# The maximum atomic spin moment and gap between filled and empty levels of point defects in crystals that contain nitrogen

Each of the 7 point defects in crystals that contain nitrogen in this table comes with its maximum atomic spin moment and gap between filled and empty levels, as calculated with PBE+D3(BJ) in SIESTA 5.4.2. Before these calculations, the structures had been relaxed with r2SCAN.

```
crystal     crystal structure                                               defect  max. spin moment of an atom (μB)  gap between filled and empty levels (eV)
NaH2N                    Fddd                     N interstitial, cell of 33 atoms                               0.4                                      1.32
SiGe2Sn3N8               Imm2                     N interstitial, cell of 29 atoms                               0.5                                      0.00
LiNO3                    R-3c                     N interstitial, cell of 31 atoms                               0.3                                      0.74
Al2InN3                    Cm              far pair of C dopants, cell of 36 atoms                               0.4                                      0.03
Si3Ge3N8                   R3  N vacancy (next to 1 Ge and 2 Si), cell of 27 atoms                               0.4                                      0.36
Al5InN6                  P31m                           Zn-doped, cell of 36 atoms                               0.3                                      0.00
Si5GeN8                    Pm                            C-doped, cell of 42 atoms                               0.5                                      0.66
```

In this set, the maximum atomic spin moment does not follow the gap between filled and empty levels in any obvious way.